Listed below are 10 crystals of space group P3m1 with their Fermi velocity and density of states near the Fermi level, as computed with PBE in GPAW 26.7.0. The structures used here had been relaxed previously with a separate method, PBEsol. The mean atomic mass given in the table derives from the formula alone.

| crystal | mean Fermi velocity (×10⁵ m/s) | mean atomic mass (u) | DOS within 0.2 eV of the Fermi level (states/eV per atom) |
|---|---|---|---|
| AuBiS2 | 5.2 | 118 | 0.3 |
| TiTaN2 | 2.8 | 64 | 0.7 |
| TaNbCN | 3.3 | 75 | 0.6 |
| NbWC | 6.3 | 96 | 0.4 |
| Mn2PI | 2.3 | 67 | 0.8 |
| GaAuS2 | 2.4 | 83 | 0.2 |
| Mn2PBr | 2.2 | 55 | 0.6 |
| CuBiTe2 | 4.1 | 132 | 0.4 |
| TaNbSi | 5.4 | 101 | 0.5 |
| Mn2PCl | 1.5 | 44 | 0.7 |

Of the crystals listed, NbWC has the highest Fermi velocity (6.3 ×10⁵ m/s) and Mn2PCl the lowest (1.5 ×10⁵ m/s). In general, the Fermi velocity is higher where the mean atomic mass is higher. CuBiTe2 and NbWC are one exception. CuBiTe2 has the higher mean atomic mass of the two, 132 u compared with 96 u, while its Fermi velocity, 4.1 ×10⁵ m/s, is lower than that of NbWC, 6.3 ×10⁵ m/s.